The table below lists the calculated formation energy and net spin moment per atom of 10 crystals that contain cadmium, obtained with PBEsol in VASP 6.6.1. Keep in mind that the mean atomic mass follows from the formula alone.

| crystal | structure | formation energy (eV/atom) | mean atomic mass (u) | net moment per atom (μB) |
|---|---|---|---|---|
| MgCdCu2O4 | R3m | −1.103 | 41.0 | 0.1 |
| Cd13Fe | C2/m | 0.058 | 108.4 | 0.1 |
| Cd5NiO6 | P31m | −0.914 | 59.7 | 0.2 |
| CdMoF6 | R-3 | −2.304 | 40.3 | 0.2 |
| La2MnCdO6 | R3 | −2.514 | 54.1 | 0.3 |
| CdCoSn2O6 | R3 | −1.366 | 50.5 | 0.3 |
| PrTl2Cd | Heusler | −0.259 | 165.5 | 0.6 |
| MgCdCo2O4 | R3m | −1.208 | 39.8 | 0.7 |
| Mn2CdNi4Si | R-3m | −0.182 | 60.6 | 1.0 |
| MgMn4Cd3O8 | P3m1 | −1.327 | 44.3 | 1.2 |

The 3 crystals that contain manganese have a mean net spin moment per atom of 0.8 μB. The others average 0.3 μB. Plotted against each other, formation energy and net spin moment per atom would show no clear trend in this table.